**Mean nearest-neighbour distance and surface energy in a set of films with (0001) faces**

Listed below are 15 films with (0001) faces together with their mean nearest-neighbour distance and surface energy, as obtained from calculations with rigid-ion Morse in LAMMPS.

| crystal | crystal structure | film | mean nearest-neighbour distance (Å) | surface energy (J/m²) |
|---|---|---|---|---|
| Li2MnO2(0001) | P-3m1 | 10.5 Å | 2.0312 | 0.7 |
| TiZnO3(0001) | R-3 | 13.8 Å | 1.9241 | 1.0 |
| Sc2O3(0001) | R-3c | 4.8 Å | 1.9878 | 1.8 |
| TiNiO3(0001) | R-3 | 4.5 Å | 1.7794 | 2.4 |
| Gd2O3(0001) | R-3c | 7.5 Å | 2.1976 | 1.2 |
| TiCoO3(0001) | R-3 | 14.0 Å | 1.9306 | 1.0 |
| MgTiO3(0001) | R-3 | 4.7 Å | 1.7822 | 2.4 |
| MgSiO3(0001) | R-3 | 9.1 Å | 1.7890 | 1.5 |
| MgGeO3(0001) | R-3 | 18.3 Å | 1.8809 | 1.2 |
| Al2O3(0001) | R-3c | 4.3 Å | 1.6910 | 2.8 |
| SiO2(0001) | P3_121 | 7.4 Å | 1.5371 | 2.6 |
| ZnSnO3(0001) | R-3 | 4.7 Å | 1.9527 | 0.8 |
| MgO(0001) | P6_3/mmc | 8.5 Å | 2.0246 | 0.9 |
| Ti3Zn2O8(0001) | R-3m | 14.1 Å | 1.9482 | 0.7 |
| CaSnO3(0001) | R-3 | 10.2 Å | 2.0840 | 1.0 |

Although the mean nearest-neighbour distance of TiNiO3(0001) (1.7794 Å) is close to that of MgSiO3(0001) (1.7890 Å), the two differ clearly in surface energy, with 2.4 J/m² against 1.5 J/m². Crystals with a larger mean nearest-neighbour distance tend to have a lower surface energy, although the relation is not strict.

A counterexample is provided by Gd2O3(0001) and Ti3Zn2O8(0001). The former has the larger mean nearest-neighbour distance, 2.1976 Å as opposed to 1.9482 Å, but the higher surface energy, 1.2 J/m² as opposed to 0.7 J/m². Another case of this kind concerns Sc2O3(0001) and TiZnO3(0001). The mean nearest-neighbour distance of Sc2O3(0001), at 1.9878 Å, is larger than the 1.9241 Å found for TiZnO3(0001). Nevertheless, its surface energy is higher, with 1.8 J/m² compared with 1.0 J/m². The 3 crystals that contain zinc have a mean surface energy of 0.8 J/m², compared with 1.6 J/m² for the remaining ones.